For 14 crystals that contain tungsten, we calculated the density and mean nearest-neighbour distance with SevenNet-0, using SevenNet 0.13.0, and collect the results here. No calculation is needed for the mean atomic mass, which the formula fixes.

| crystal | structure | density (g/cm³) | mean nearest-neighbour distance (Å) | mean atomic mass (u) |
|---|---|---|---|---|
| AlW3 | Fm-3m | 15.286 | 2.73 | 144.6 |
| NbWCN | P3m1 | 11.436 | 2.23 | 75.7 |
| TaWSi4 | Cmmm | 9.179 | 2.66 | 79.5 |
| Na2TiWO6 | P4/mmm | 5.164 | 2.05 | 37.4 |
| WMo7 | Im-3m | 11.123 | 2.75 | 106.9 |
| WMoSi2O8 | Immm | 6.502 | 1.84 | 38.7 |
| WTeO6 | R-3 | 6.601 | 1.93 | 50.9 |
| TaW2Mo | Pmmm | 16.193 | 2.77 | 161.1 |
| CrWSi2Ge2 | Amm2 | 8.749 | 2.58 | 72.9 |
| TaW3 | Cmmm | 18.235 | 2.72 | 183.1 |
| WSnO5 | Pmn2_1 | 6.196 | 1.91 | 54.6 |
| HfWO5 | Pmm2 | 7.221 | 1.92 | 63.2 |
| WO3 | Pbcn | 6.684 | 1.87 | 58.0 |
| AgW | CsCl type | 14.286 | 2.80 | 145.9 |

- Looking across the table, mean nearest-neighbour distance and mean atomic mass mostly move together, a larger mean nearest-neighbour distance usually meaning a higher mean atomic mass.
- Compare Na2TiWO6 and WO3: Na2TiWO6 has the larger mean nearest-neighbour distance, 2.05 Å against 1.87 Å, yet its mean atomic mass of 37.4 u is lower than the 58.0 u found for WO3.
- Another exception is WMo7. Compared with TaW3, it has a larger mean nearest-neighbour distance, 2.75 Å against 2.72 Å, yet a mean atomic mass that is lower, 106.9 u against 183.1 u.
- Compare WMo7 and TaW3. Their mean nearest-neighbour distances are close, 2.75 Å and 2.72 Å, yet their mean atomic masses are 106.9 u and 183.1 u.